### Results for crystals that contain barium: Debye temperature and minimum optical phonon frequency

The table below lists the Debye temperature and minimum optical phonon frequency of 12 crystals that contain barium, which I calculated with PET-MAD-S 1.6 in UPET.

```
crystal            elastic Debye temperature (K)  min. optical phonon at Γ (cm⁻¹)
BaSrF4 (P4/mmm)                              334                           111.04
BaHfBiAs (R3m)                               227                            79.97
BaAl4Si3 (P4/mmm)                            305                            69.12
Ba2AuP (Heusler)                             192                            66.14
BaZn2TeC (P3m1)                              251                            65.98
BaSrGa8 (C2/m)                               263                            58.24
BaMgCl2F2 (Cm)                               242                            53.15
BaMo3Te3 (P6_3/m)                            205                            48.07
Ba4AlSn3 (Pmm2)                              178                            30.01
BaAlSn (P-6m2)                               245                            12.09
Ba2MgWS6 (Fm-3m)                             307                           −52.80
Ba2ZnH6 (I4/mmm)                             348                          −385.20
```

The minimum optical phonon frequency ranges from −385.20 cm⁻¹ for Ba2ZnH6 up to 111.04 cm⁻¹ for BaSrF4. Here Debye temperature and minimum optical phonon frequency do not follow each other in any obvious way. In this table I list imaginary phonon frequencies as negative numbers. A negative entry therefore tells us that the structure is not stable in this form.